# Computed maximum atomic spin moment and density of states near the Fermi level across point defects in crystals that contain nickel

The following table gives maximum atomic spin moment and density of states near the Fermi level for each of 18 point defects in crystals that contain nickel, as calculated at the PBE level in SIESTA. These calculations start from structures that had previously been relaxed with PBEsol.

```
crystal      crystal structure                                                      defect  max. spin moment of an atom (μB)  DOS within 0.4 eV of the Fermi level (states/eV per atom)
Fe2CoNiB4                   Pm                                                      25% Ga                               0.2                                                      0.474
Al4CoNi3                P4/mmm           16.7% Pt, +1.5% biaxial strain in the (001) plane                               0.3                                                      0.537
Al5Co2Ni2Ir                R3m                                                       5% Sn                               0.5                                                      0.547
Co2NiRuSi8              I4/mmm                         Co-on-Si antisite, cell of 24 atoms                               0.6                                                      0.425
Al4Co2NiAg                Pmmm                                                    12.5% Au                               0.6                                                      0.467
CdNi2O4                 I4_1/a                                  Ga-doped, cell of 28 atoms                               0.9                                                      0.414
FeNiB2                  P2_1/m                   B vacancy (site 2 of 2), cell of 31 atoms                               1.1                                                      0.503
NiO                  rock salt                                  Sb-doped, cell of 32 atoms                               1.5                                                      0.498
Fe2NiB3                   Cmcm                                                    12.5% Mn                               1.5                                                      0.561
Co3Ni3As4P2                 Cm  Co-on-P antisite (next to 3 Co and 2 Ni), cell of 24 atoms                               1.8                                                      0.579
Fe2CoNi                   Pmmm                                                      25% Ru                               2.4                                                      1.164
FeNi                      R-3m                                Ni vacancy, cell of 31 atoms                               2.6                                                      1.014
MnFeCo3Ni3                P4mm                                                    16.7% Ir                               2.7                                                      1.083
Fe2Co3Ni3                 P4mm                                                    16.7% Pt                               2.8                                                      0.833
Fe2Ni9Pt                P4/mmm                                                    11.1% Cu                               2.8                                                      0.997
FeNi3                   I4/mmm                                                      20% Cu                               2.8                                                      0.985
MnCoNi6                 P4/mmm        Ni vacancy (next to 4 Co and 8 Ni), cell of 31 atoms                               3.4                                                      1.130
MnCoNi3Pt3                P4mm                                                    16.7% Fe                               3.5                                                      1.037
```

There is a general tendency for the density of states near the Fermi level to be higher in crystals whose maximum atomic spin moment is larger. Against this trend, Ga-doped CdNi2O4 has a larger maximum atomic spin moment than Al4CoNi3 with 16.7% Pt (0.9 μB versus 0.3 μB), and still the density of states near the Fermi level of Ga-doped CdNi2O4 is lower: 0.414 states/eV per atom against 0.537 states/eV per atom.

The density of states near the Fermi level ranges from 0.414 states/eV per atom for Ga-doped CdNi2O4 to 1.164 states/eV per atom for Fe2CoNi with 25% Ru. If the table is split into the 3 crystals that contain manganese and the remainder, the mean density of states near the Fermi level is 1.083 states/eV per atom in the first group and 0.667 states/eV per atom in the second.